# Computed band gaps for crystals that contain titanium

We calculate band gaps for 6 crystals that contain titanium with revPBE, running GPAW, and list the results below. Before these calculations, another method, LDA, relaxes the crystal structures. Mean atomic mass needs no calculation. The formula fixes it.

\begin{tabular}{lrrr}
\hline
crystal & structure & mean atomic mass (u) & band gap (eV) \\
\hline
TiSiN2O & Cc & 23.99 & 2.6 \\
TiO2 & I4\_1/amd & 26.62 & 2.2 \\
ZrTiMn2O6 & R3 & 34.50 & 1.2 \\
Ti3NbC4 & P-43m & 35.57 & 0.0 \\
BaTiO3 & cubic perovskite & 46.64 & 1.9 \\
Ti2TaNbSe8 & C2/m & 83.45 & 0.0 \\
\hline
\end{tabular}

The mean atomic mass and the band gap tend to move in opposite directions: a higher mean atomic mass usually comes with a smaller band gap. BaTiO3 and ZrTiMn2O6 do not fit the tendency. With the higher mean atomic mass (46.64 u against 34.50 u), BaTiO3 still has the larger band gap (1.9 eV against 1.2 eV).